This table collects the volume per atom, density of states near the Fermi level and maximum atomic spin moment of 8 crystals that contain palladium. Each value was calculated in SIESTA with PW91.

```
crystal      structure  volume per atom (Å³)  DOS within 0.2 eV of the Fermi level (states/eV per atom)  max. spin moment of an atom (μB)
MnPd              R-3m                15.330                                                       0.70                             4.028
MnCoPdPt5         Pmm2                14.865                                                       1.18                             3.843
FePd         CsCl type                14.220                                                       1.41                             3.216
NiPd              R-3m                13.280                                                       1.62                             0.836
Fe2Co2NiPd3       P2/m                13.051                                                       0.90                             3.063
MnCoCu5Pd         Pmm2                12.482                                                       0.62                             3.596
Ni3Pd             Cmmm                12.023                                                       1.67                             0.738
MnCoNi5Pd         Pmm2                11.744                                                       1.22                             3.380
```

A crystal with a higher density of states near the Fermi level usually has a smaller maximum atomic spin moment, with some exceptions. One counterexample is MnCoNi5Pd, whose density of states near the Fermi level of 1.22 states/eV per atom is higher than that of Fe2Co2NiPd3 (0.90 states/eV per atom). Its maximum atomic spin moment of 3.380 μB is nevertheless larger than the 3.063 μB found for Fe2Co2NiPd3.